Crystals of three elements with their computed formation energy and net spin moment per atom

Listed are 10 crystals of three elements together with their formation energy and net spin moment per atom. The numbers come from calculations with PBE, run in VASP.

\begin{tabular}{lrr}
\hline
crystal & formation energy (eV/atom) & net moment per atom (μB) \\
\hline
FeBrCl (P4/nmm) & -0.190 & 1.33 \\
LuNi9Hg2 (P4/mbm) & -0.085 & 0.27 \\
SrZrNi10 (P6/mmm) & -0.134 & 0.24 \\
Fe2Cu19Au7 (P4mm) & -0.018 & 0.22 \\
Mg2CrB6 (P6/mmm) & -0.196 & 0.16 \\
K2Fe2Co (Cmce) & 0.810 & 0.00 \\
Zr9Ni2P4 (P4/mbm) & -1.008 & 0.00 \\
Cd9Fe3Si (P6\_3/mmc) & 0.043 & 0.00 \\
Ti3V3Ge5 (C2/m) & -0.548 & 0.00 \\
LaCr4Al8 (I4/mmm) & -0.183 & 0.00 \\
\hline
\end{tabular}

The formation energy does not appear to depend in any clear way on the net spin moment per atom for these crystals.